Calculated maximum shift of a host atom, outward shift of the neighbours and defect formation energy of carbon vacancies in crystals that contain carbon

Here are 11 carbon vacancies in crystals that contain carbon with their maximum shift of a host atom, outward shift of the neighbours and defect formation energy, all calculated with PET-OMat-S in UPET 0.3.1.

| crystal | crystal structure | defect | max. shift of a host atom (Å) | mean outward shift of neighbours (Å) | defect formation energy (eV) |
|---|---|---|---|---|---|
| SnC | P6_3mc | C vacancy (site 2 of 2), +0.8% biaxial strain in the (0001) plane, cell of 31 atoms | 0.04 | 0.0 | 0.2 |
| Zr2CN | P4/mmm | C vacancy, cell of 31 atoms | 0.09 | 0.1 | 1.4 |
| MoSi2C3 | P3m1 | C vacancy (site 2 of 6), cell of 47 atoms | 0.12 | 0.1 | 3.2 |
| SiC4 | R3m | C vacancy (site 1 of 8), cell of 39 atoms | 0.21 | 0.2 | 4.0 |
| Ti2Ta2NbVC6 | Amm2 | C vacancy (site 5 of 6), cell of 23 atoms | 0.22 | 0.1 | 0.4 |
| Si7C | P-4m2 | C vacancy, cell of 31 atoms | 0.32 | 0.0 | 0.8 |
| Si6SnC | P-42m | C vacancy, cell of 31 atoms | 0.44 | 0.0 | 0.3 |
| SiSnC2 | P3m1 | C vacancy (next to 3 Si and 1 Sn), cell of 31 atoms | 0.47 | 0.3 | 2.3 |
| Si4GeC | P3m1 | C vacancy, cell of 23 atoms | 1.35 | -0.2 | -0.8 |
| Si2Ge3C | P3m1 | C vacancy, cell of 23 atoms | 1.36 | -0.2 | -1.5 |
| Si5C | P-6m2 | C vacancy, cell of 35 atoms | 1.58 | -0.2 | 1.0 |

The C vacancy in SiC4 has the highest defect formation energy in the table, 4.0 eV, and the C vacancy in Si2Ge3C the lowest, -1.5 eV. Crystals with a higher defect formation energy mostly have a larger outward shift of the neighbours as well, though not without exception. The C vacancy in Si5C and the C vacancy in SnC go against this: the C vacancy in Si5C has the higher defect formation energy (1.0 eV against 0.2 eV), yet its outward shift of the neighbours is smaller, -0.2 Å against 0.0 Å. The defects are neutral, and their energies refer to atoms exchanged with the pure elements.